## Crystals that contain bismuth: Young's modulus and mean nearest-neighbour distance

Below you will find 9 crystals that contain bismuth, together with their Young's modulus and mean nearest-neighbour distance. These numbers were calculated using UPET and PET-MAD-S 1.6.

| crystal | Young's modulus (GPa) | mean nearest-neighbour distance (Å) |
|---|---|---|
| BaSrHf2Pt4Bi4 (R3m) | 78.0 | 2.80 |
| AlGa2InBiSbAs2 (Pm) | 74.2 | 2.54 |
| GaIn5BiP5 (Pmm2) | 67.8 | 2.55 |
| La2Pd2Bi (P4/mbm) | 65.4 | 2.93 |
| Ba2Ag2BiAs (P-6m2) | 64.5 | 3.03 |
| Ga6Bi5Sb (Cm) | 62.7 | 2.72 |
| Na2Bi2TeS3 (Cm) | 54.5 | 2.86 |
| GaIn4Bi5 (R3m) | 45.6 | 2.87 |
| YBi3Cl12 (Im-3m) | 33.2 | 2.67 |

The Young's modulus ranges from 33.2 GPa for YBi3Cl12 up to 78.0 GPa for BaSrHf2Pt4Bi4. There is no clear link between the Young's modulus and the mean nearest-neighbour distance among these crystals.